Results for films with (110) faces: electron affinity, mean nearest-neighbour distance and band gap

This table holds calculated electron affinity, mean nearest-neighbour distance and band gap for 6 films with (110) faces. The calculations were done in VASP 6.6.1 at the r2SCAN level.

```
crystal      crystal structure    film  electron affinity (eV)  mean nearest-neighbour distance (Å)  band gap (eV)
InN(110)           zinc blende   7.1 Å                   4.611                                 2.11            0.8
CdSe(110)          zinc blende  11.0 Å                   4.306                                 2.62            1.6
CsCl(110)            CsCl type  11.2 Å                   0.528                                 3.54            5.1
LaSO(110)                 Cmce  13.4 Å                   1.609                                 2.23            2.1
ZrSiO4(110)           I4_1/amd   4.7 Å                   3.733                                 1.72            4.4
MgTe(110)          zinc blende  11.5 Å                   3.167                                 2.75            2.9
```

As a rule, the electron affinity is smaller where the band gap is larger, though the rule is not strict. One exception is ZrSiO4(110). Its band gap is larger than that of LaSO(110) (4.4 eV against 2.1 eV), and still its electron affinity, at 3.733 eV, is larger than that of LaSO(110), at 1.609 eV. Of the crystals in the table, CsCl(110) has the largest band gap (5.1 eV) and InN(110) the smallest (0.8 eV).